Calculated electron affinity, ionisation energy and minimum direct gap of films with (11-20) faces

For 14 films with (11-20) faces, the electron affinity, ionisation energy and minimum direct gap were calculated with LDA, using SIESTA 5.4.2. The table collects the results. The crystal structures had been relaxed with PBEsol before these calculations.

```
crystal,crystal structure,film,electron affinity (eV),ionisation energy (eV),minimum direct gap (eV)
In3Sb2As(11-20),P3m1,6.8 Å,4.6,4.82,0.55
LiGaS2(11-20),P3m1,15.2 Å,4.6,5.84,1.28
NaNbO3(11-20),R3c,11.0 Å,4.2,6.67,2.44
ZnSiN2(11-20),R-3m,5.6 Å,4.2,5.53,1.31
Al2GaIn2As5(11-20),R3m,8.3 Å,4.2,5.25,1.31
MgCd3Te4(11-20),R3m,6.9 Å,3.6,5.45,1.81
Si3Ge2Sn(11-20),P3m1,"8.1 Å, H-capped",3.5,4.69,1.18
Ge(11-20),P6_3/mmc,"10.0 Å, H-capped",3.4,4.53,1.29
Zn5Se2S3(11-20),R3m,5.8 Å,3.4,6.11,2.78
Mg2TeS(11-20),P3m1,10.7 Å,3.3,5.70,2.41
Na3LiS4(11-20),P-6m2,8.6 Å,3.0,4.18,1.20
Li4CuAuSb2(11-20),R3m,4.5 Å,2.9,3.14,0.39
NaLi5P2(11-20),P3m1,4.3 Å,1.9,2.73,0.85
Cs4CuRhC4(11-20),P-3m1,8.4 Å,0.9,1.70,0.86
```

The ionisation energy and the electron affinity tend to rise together: a higher ionisation energy usually comes with a larger electron affinity. The tendency does not hold for Zn5Se2S3(11-20) and In3Sb2As(11-20). The ionisation energy of Zn5Se2S3(11-20) is higher (6.11 eV against 4.82 eV), but its electron affinity is smaller (3.4 eV against 4.6 eV). Mg2TeS(11-20) and Al2GaIn2As5(11-20) also break the trend. The ionisation energy of Mg2TeS(11-20) is higher (5.70 eV vs. 5.25 eV), but its electron affinity is smaller (3.3 eV vs. 4.2 eV).